This table holds calculated basal-plane phonon-limited resistivity at 300 K and elastic constant C44 of 9 crystals that contain niobium. Method: r2SCAN, program: unnamed code.

| crystal | basal-plane phonon-limited resistivity at 300 K (μΩ cm) | C44 (GPa) |
|---|---|---|
| Ti2NbCN2 (P3m1) | 33.2 | 212.20 |
| TaNbN2 (P-3m1) | 20.1 | 220.08 |
| TiNbB (P3m1) | 28.2 | 46.32 |
| HfNbCN (P3m1) | 32.8 | 111.87 |
| Nb2Mo (P-3m1) | 9.0 | 74.29 |
| TaNb2CN2 (P-6m2) | 14.5 | 169.05 |
| NbMo2CN2 (P-6m2) | 14.5 | 216.92 |
| NbGe2 (P6_222) | 66.9 | 113.08 |
| HfNbC2 (P4/mmm) | 28.1 | 189.75 |

The elastic constant C44 is highest for TaNbN2, at 220.08 GPa, and lowest for TiNbB, at 46.32 GPa. No clear trend links the basal-plane phonon-limited resistivity at 300 K to the elastic constant C44 in these crystals. Mean elastic constant C44: 186.02 GPa for the 5 crystals that contain nitrogen, 105.86 GPa for the rest. For Ti2NbCN2 and HfNbCN the basal-plane phonon-limited resistivity at 300 K is close, 33.2 μΩ cm and 32.8 μΩ cm, while the elastic constant C44 is clearly apart, 212.20 GPa and 111.87 GPa.